## Band gaps for a set of crystals that contain lithium

Calculations with PBE in FLEUR gave the band gaps of 15 crystals that contain lithium, which are listed in the table. The crystal structures had been relaxed with LDA before these calculations. Unlike the other columns, the mean atomic mass came directly from the formula of each crystal. Whether every crystal in this data set can be made was not shown by these calculations. Some are known only on paper.

```
crystal	mean atomic mass (u)	band gap (eV)
LiF (rock salt)	13	9.955
LiF (wurtzite)	13	8.158
LiAlO2 (R-3m)	16	6.809
NaLi2As (Heusler)	28	1.165
Li2AlAg (Heusler)	37	0.000
SrLi2GeS4 (I-42m)	38	2.075
NaLi2Sb (Heusler)	40	0.731
LiBiF4 (R-3m)	49	4.321
Li2AgPd (Heusler)	57	0.000
NaLi2Bi (Heusler)	61	0.382
Cs2LiBiCl6 (P4/mmm)	69	1.366
Li2AgBi (Heusler)	83	0.000
Li3ZnPt3Sn (Pmm2)	99	0.000
LiAlPbBi2 (Pmmm)	132	0.000
LiPt7 (Fm-3m)	172	0.000
```

Where the band gap was larger, the mean atomic mass was mostly lower. Not every pair followed it. Cs2LiBiCl6 had a larger band gap than Li2AlAg (1.366 eV against 0.000 eV), but a mean atomic mass of 69 u, which was higher than the 37 u of Li2AlAg. Likewise, LiBiF4 had a larger band gap than NaLi2As, 4.321 eV compared with 1.165 eV. Its mean atomic mass, at 49 u, was nevertheless higher than the 28 u recorded for NaLi2As.